For 8 crystals of space group Cmmm, the table reports density, volume per atom and formation energy as obtained from calculations with PBE. These calculations were carried out in VASP. The column of mean atomic masses is derived from the formulas, not from the calculations.

```
crystal	mean atomic mass (u)	density (g/cm³)	volume per atom (Å³)	formation energy (eV/atom)
InAg3	109.6	9.21	19.75	0.069
TaWMo	153.6	15.33	16.64	-0.077
Al2GaPd2Pt	88.6	9.95	14.79	-0.759
VMo	73.4	8.35	14.61	-0.098
ZrTiN	51.0	5.93	14.29	-1.272
W3N8	60.3	8.14	12.31	0.659
TaW2O8	61.5	8.59	11.89	-2.306
ZrFeH2	37.3	6.79	9.11	-0.250
```

Where the density is higher, the mean atomic mass is usually higher as well. Al2GaPd2Pt runs against this tendency when compared with InAg3. Its density is higher, with 9.95 g/cm³ as opposed to 9.21 g/cm³. Its mean atomic mass, however, is lower, with 88.6 u as opposed to 109.6 u. A heavier mean atomic mass raises density, and a larger volume per atom lowers it. For InAg3 the second effect dominates, with 19.75 Å³ against 14.79 Å³ for Al2GaPd2Pt. It is therefore less dense than Al2GaPd2Pt. Across the table, the density is highest for TaWMo and lowest for ZrTiN. The two values are 15.33 g/cm³ and 5.93 g/cm³. Crystals that contain tungsten number 3 in this table. Their mean density is 10.69 g/cm³, compared with 8.05 g/cm³ for the others.